I ran GLLB-SC calculations in GPAW for 10 crystals of two elements, and the table collects the resulting minimum direct gap and effective hole mass. For the structures themselves, a relaxation with rev-vdW-DF2 was done first, and these calculations start from it.

| crystal | structure | minimum direct gap (eV) | hole mass (mₑ) |
|---|---|---|---|
| BAs | P-6m2 | 1.16 | 0.32 |
| Si3H | P-3m1 | 2.07 | 0.33 |
| SiC | P6_3/mmc | 2.27 | 0.73 |
| Sn5O6 | P2_1/c | 3.09 | 0.86 |
| SnO | Cmc2_1 | 2.85 | 0.94 |
| BN | Fmm2 | 7.23 | 1.01 |
| SnCl2 | Pnma | 5.19 | 1.31 |
| MoO3 | Pnma | 4.12 | 1.79 |
| GeF2 | P2_12_12_1 | 6.74 | 1.98 |
| GeF2 | Pnma | 6.85 | 3.12 |

The minimum direct gap is largest for BN, with 7.23 eV, and smallest for BAs, with 1.16 eV. If you compare effective hole masses and minimum direct gaps, the crystals with the larger effective hole masses mostly also have the larger minimum direct gaps. The trend does not hold everywhere. MoO3 has a larger effective hole mass than BN (1.79 mₑ vs. 1.01 mₑ), and still its minimum direct gap (4.12 eV) is smaller than that of BN (7.23 eV).